Current results on maximum zone-centre phonon frequency without LO shift, density of states near the Fermi level and minimum optical phonon frequency for crystals of space group P4/mmm

This report covers 12 crystals of space group P4/mmm. For each of them I calculated the maximum zone-centre phonon frequency without LO shift, density of states near the Fermi level and minimum optical phonon frequency with PBEsol in the unnamed plane-wave code, and the table gives the values.

| crystal | max. phonon at Γ, no LO shift (cm⁻¹) | DOS within 0.2 eV of the Fermi level (states/eV per atom) | min. optical phonon at Γ (cm⁻¹) |
|---|---|---|---|
| Mg2AsH | 860.8 | 0.09 | 108.2 |
| ZrHfN2 | 518.7 | 0.31 | 176.7 |
| TiTa2VC4 | 685.5 | 0.39 | 152.1 |
| TiVC2 | 692.2 | 0.41 | 292.2 |
| CoRuSi4 | 385.6 | 0.41 | 144.1 |
| Ba2RuSnO6 | 723.1 | 0.43 | 92.4 |
| In6Ni | 173.2 | 0.49 | 14.9 |
| TiNbAl5W | 340.3 | 0.53 | 121.0 |
| TeSe | 148.3 | 0.53 | 88.6 |
| Mn2NiPd | 248.8 | 0.60 | 132.0 |
| Ti4Al5Ag | 309.7 | 0.74 | 64.8 |
| CoRu | 216.3 | 1.39 | 176.3 |

- The density of states near the Fermi level ranges from 0.09 states/eV per atom for Mg2AsH to 1.39 states/eV per atom for CoRu.
- Broadly, a crystal with a higher density of states near the Fermi level has a lower maximum zone-centre phonon frequency without LO shift in these results.
- I note an exception in Ba2RuSnO6 compared with ZrHfN2: its density of states near the Fermi level is higher (0.43 states/eV per atom versus 0.31 states/eV per atom), while its maximum zone-centre phonon frequency without LO shift is higher (723.1 cm⁻¹ versus 518.7 cm⁻¹).
- Ti4Al5Ag and In6Ni break the tendency as well. In my results Ti4Al5Ag has the higher density of states near the Fermi level, 0.74 states/eV per atom against 0.49 states/eV per atom for In6Ni, while its maximum zone-centre phonon frequency without LO shift of 309.7 cm⁻¹ is higher than the 173.2 cm⁻¹ I obtained for In6Ni.
- For the 3 entries that contain ruthenium, I get a mean density of states near the Fermi level of 0.74 states/eV per atom. The other crystals give a mean of 0.45 states/eV per atom.